### Elastic constant C44, longitudinal speed of sound and c-axis thermal expansion coefficient at 300 K of crystals of space group P4/nmm

For each of 13 crystals of space group P4/nmm, the elastic constant C44, longitudinal speed of sound and c-axis thermal expansion coefficient at 300 K were calculated with PET-OMAD-S in UPET and entered in the table below.

| crystal | C44 (GPa) | longitudinal speed of sound (km/s) | c-axis thermal expansion coefficient at 300 K (×10⁻⁶/K) |
|---|---|---|---|
| SrClF | 26.5 | 4.6 | -3 |
| ZrSiS | 78.5 | 6.9 | 5 |
| HfSiS | 82.5 | 5.6 | 6 |
| TaSiAs | 99.3 | 5.4 | 7 |
| KCdBi | 9.5 | 2.4 | 8 |
| RbLiSe | 11.8 | 3.4 | 15 |
| RbLiS | 13.8 | 4.1 | 17 |
| BaICl | 10.9 | 3.0 | 20 |
| NaMgAs | 13.7 | 4.4 | 20 |
| PbClF | 18.9 | 3.3 | 28 |
| NaAlSi | 20.1 | 5.7 | 29 |
| KLiS | 16.1 | 5.1 | 32 |
| NaLiS | 25.5 | 5.9 | 42 |

The highest longitudinal speed of sound belongs to ZrSiS (6.9 km/s) and the lowest to KCdBi (2.4 km/s). Sorting the table by elastic constant C44 shows the longitudinal speed of sound increasing for the most part. The tendency fails for TaSiAs relative to NaLiS: the elastic constant C44 is higher for TaSiAs (99.3 GPa, as against 25.5 GPa), whereas the longitudinal speed of sound is lower (5.4 km/s, as against 5.9 km/s). Replacing one element by the next member down its group lowers the longitudinal speed of sound each time (NaLiS 5.9 km/s, KLiS 5.1 km/s, RbLiS 4.1 km/s).